The table below gives the minimum direct gap and volume per atom of 7 crystals of space group P-4m2 that contain phosphorus, all calculated with SCAN in GPAW 26.7.0.

\begin{tabular}{lrr}
\hline
crystal & minimum direct gap (eV) & volume per atom (Å³) \\
\hline
GaAlP2 & 2.0 & 20.491 \\
Al2AsP & 1.8 & 21.616 \\
AlGa2InP4 & 1.8 & 21.664 \\
Al2Ga2As3P & 1.5 & 22.206 \\
Ga2AsP & 1.4 & 21.628 \\
Al2SbP & 1.0 & 24.482 \\
Ga2SbP & 0.4 & 24.237 \\
\hline
\end{tabular}

- Al2SbP has the largest volume per atom in the table (24.482 Å³). The smallest volume per atom belongs to GaAlP2 (20.491 Å³).
- There is a tendency for the minimum direct gap to be smaller in crystals whose volume per atom is larger.
- AlGa2InP4 and Ga2AsP go against this. The volume per atom of AlGa2InP4 is larger (21.664 Å³ against 21.628 Å³), but its minimum direct gap is larger (1.8 eV against 1.4 eV).